Elastic constant C11, elastic constant C44 and density for a set of crystals that contain palladium

For 6 crystals that contain palladium, elastic constant C11, elastic constant C44 and density were computed at the MACE-MPA-0 level using MACE 0.3.16 and are summarized in the table.

```
crystal	structure	C11 (GPa)	C44 (GPa)	density (g/cm³)
Al2Au3Pd3	R-3m	172.63	25	11.91
Cu3Pd3Sn2	R-3m	193.76	19	10.00
InCuPd	P3m1	198.83	31	9.71
Mn2Ni3Pd3	P-4m2	207.77	93	9.34
Fe3Co2Pd7	P-4m2	239.87	109	10.10
PdWGe	P-62m	327.44	113	13.41
```

A higher elastic constant C11 is mostly accompanied by a higher elastic constant C44. For Cu3Pd3Sn2 and Al2Au3Pd3 the trend does not hold: Cu3Pd3Sn2 has the higher elastic constant C11 (193.76 GPa, 172.63 GPa for Al2Au3Pd3), and its elastic constant C44 of 19 GPa is lower than the 25 GPa of Al2Au3Pd3. The elastic constant C11 ranges from 172.63 GPa for Al2Au3Pd3 to 327.44 GPa for PdWGe.